## Worked example: surface energy, ionisation energy and electron affinity of films that contain chlorine

The surface energy, ionisation energy and electron affinity of 10 films that contain chlorine appear in the table that follows. They come from calculations with r2SCAN, carried out in GPAW.

| crystal | crystal structure | film | surface energy (J/m²) | ionisation energy (eV) | electron affinity (eV) |
|---|---|---|---|---|---|
| CdCl2(001) | Pnnm | 9.7 Å | 0.39 | 7.7 | 4.6 |
| AgCl(001) | rock salt | 10.9 Å | 0.22 | 5.8 | 4.2 |
| Rb2SnCl6(111) | Fm-3m | 5.8 Å | 0.08 | 7.2 | 3.8 |
| PbCl2(010) | Pnma | 4.5 Å | 0.11 | 7.5 | 3.8 |
| YTeCl(11-20) | P6_3mc | 8.5 Å | 0.46 | 5.6 | 3.4 |
| Ba2TlPCl2(11-20) | P-6m2 | 4.4 Å | 0.36 | 3.0 | 2.3 |
| CaCl2(010) | Pnnm | 6.5 Å | 0.31 | 8.1 | 2.0 |
| YClO(100) | P4/nmm | 3.9 Å | 0.45 | 7.5 | 1.9 |
| Na3BrCl2(110) | I4/mmm | 8.6 Å | 0.17 | 6.8 | 1.3 |
| LiCl(110) | rock salt | 14.3 Å | 0.39 | 7.0 | 1.1 |

No crystal in the table exceeds the surface energy of YTeCl(11-20), which is 0.46 J/m², and none falls below that of Rb2SnCl6(111), which is 0.08 J/m². The electron affinity does not follow the surface energy in any obvious way here.